For 17 crystals that contain nickel, the density, formation energy and mean nearest-neighbour distance were computed at the PBE level with the unnamed code. The values are given in the table.

```
crystal                 density (g/cm³)  formation energy (eV/atom)  mean nearest-neighbour distance (Å)
Ni2WSb (Heusler)                  12.08                      0.4033                               2.6631
Ni3Cu3Sn2 (Pm)                     9.18                     -0.0915                               2.5851
Ni3Ag2Ru5 (Cmmm)                  10.88                      0.4372                               2.5759
Al12Ni2Rh6IrRu3 (Fmm2)             8.07                     -0.9131                               2.5569
In2Ni3Cu (P-6m2)                   9.00                      0.0110                               2.5490
TaNi3 (Pmmn)                      11.98                     -0.3632                               2.5370
NiOs3Sb3As5 (Pm)                   9.96                     -0.0853                               2.5136
AlNi (CsCl type)                   5.88                     -0.6597                               2.5049
NiPdGe2 (Pmc2_1)                   8.51                     -0.3691                               2.4231
CrNiAs (P-62m)                     7.63                     -0.2021                               2.4122
NiRu3Si8 (Pm-3m)                   5.51                     -0.3032                               2.3611
NiPtSi2 (Cc)                       9.28                     -0.5822                               2.3546
CoNiIrRuSi8 (P2/m)                 6.18                     -0.4081                               2.3533
Co3Ni5Si3Ge5 (Pm)                  7.35                     -0.3568                               2.3167
CoNiSi4 (Imma)                     4.90                     -0.4476                               2.3139
Ni3Se2S (Cmcm)                     5.81                     -0.1732                               2.2322
FeNi5O6 (C2/m)                     6.44                     -0.5535                               2.0947
```

The data showed a general tendency for the mean nearest-neighbour distance to be larger where the density was higher. Against this tendency, the density of TaNi3 (11.98 g/cm³) exceeded that of Ni3Cu3Sn2 (9.18 g/cm³), while the mean nearest-neighbour distance of TaNi3, at 2.5370 Å, was smaller than that of Ni3Cu3Sn2, at 2.5851 Å. The extremes of the mean nearest-neighbour distance were 2.6631 Å for Ni2WSb and 2.0947 Å for FeNi5O6.